### Table of minimum optical phonon frequency and shear modulus for crystals that contain gallium

The table lists 17 crystals that contain gallium together with their minimum optical phonon frequency and shear modulus, as calculated with GFN1-xTB in tblite.

| crystal | structure | min. optical phonon at Γ (cm⁻¹) | shear modulus (GPa) |
|---|---|---|---|
| Ga7SbAs6 | I-4m2 | 28.3 | 26.7 |
| Ga5InAs3P3 | P3m1 | 29.9 | 27.7 |
| Al2Ga4As5P | P3m1 | 31.1 | 30.0 |
| Ga4BAs5 | R3m | 36.0 | 31.8 |
| Ga5InAs6 | R3 | 39.9 | 27.3 |
| Ga3SbAs2P2 | Cm | 43.3 | 30.8 |
| Al2Ga4As5P | Cm | 44.8 | 30.2 |
| AlGa5As6 | Cm | 45.3 | 29.2 |
| Al5GaAs5P | Cm | 47.6 | 29.9 |
| Ga5As4P | I-4m2 | 51.5 | 30.0 |
| Al4GaAs5 | Cm | 55.0 | 28.3 |
| Al3GaInP5 | Imm2 | 58.0 | 34.1 |
| Al2Ga2InP5 | Cm | 61.8 | 36.3 |
| AlGa2As2P | Cm | 65.5 | 32.1 |
| Al2GaP3 | P3m1 | 73.6 | 36.3 |
| Al2GaP3 | Imm2 | 99.9 | 36.9 |
| ScGa3N4 | Pm-3m | 104.5 | 92.1 |

None of the other crystals reaches the minimum optical phonon frequency of ScGa3N4, which is 104.5 cm⁻¹, and none goes below that of Ga7SbAs6, which is 28.3 cm⁻¹. Where the minimum optical phonon frequency is higher, the shear modulus is usually higher too. The trend does not hold for Al4GaAs5 compared with Ga4BAs5. With 55.0 cm⁻¹ against 36.0 cm⁻¹, Al4GaAs5 has the higher minimum optical phonon frequency, but its shear modulus of 28.3 GPa is lower than that of Ga4BAs5, which is 31.8 GPa. Splitting the table, we find a mean minimum optical phonon frequency of 43.2 cm⁻¹ for the 12 crystals that contain arsenic and 79.6 cm⁻¹ for the others.